For 16 crystals of space group Cmcm, the transverse speed of sound, linear thermal expansion coefficient at 300 K and Young's modulus were calculated with PET-OMAD-S in UPET. The values are given below.

```
crystal   transverse speed of sound (km/s)  linear thermal expansion at 300 K (×10⁻⁶/K)  Young's modulus (GPa)
VAlB                                  5.88                                         6.77                    369
TiAl2                                 4.24                                        11.68                    158
Si                                    4.48                                         1.16                    110
AlMoB                                 4.68                                         7.24                    343
NiB                                   3.90                                         7.96                    294
HfPt                                  1.92                                         8.00                    168
HfAl                                  2.99                                        10.73                    199
SrCaZnN2                              2.96                                        14.13                     96
MgSO4                                 4.16                                        13.52                    125
ZrSi2                                 4.33                                         8.91                    225
ZrNi                                  2.24                                         9.89                    106
InCl                                  1.32                                        43.37                     21
YSi                                   3.63                                         9.06                    149
ScSi                                  4.50                                         9.28                    171
ZrSi                                  3.91                                         8.43                    216
InBr                                  1.23                                        45.03                     22
```

The highest transverse speed of sound in the table is found for VAlB (5.88 km/s), the lowest for InBr (1.23 km/s). The transverse speed of sound and the Young's modulus tend to increase together.

An exception is Si: its transverse speed of sound is higher than that of HfAl (4.48 km/s against 2.99 km/s), yet its Young's modulus is lower (110 GPa against 199 GPa). Mean transverse speed of sound: 4.82 km/s for the 3 crystals that contain boron, 3.22 km/s for all others.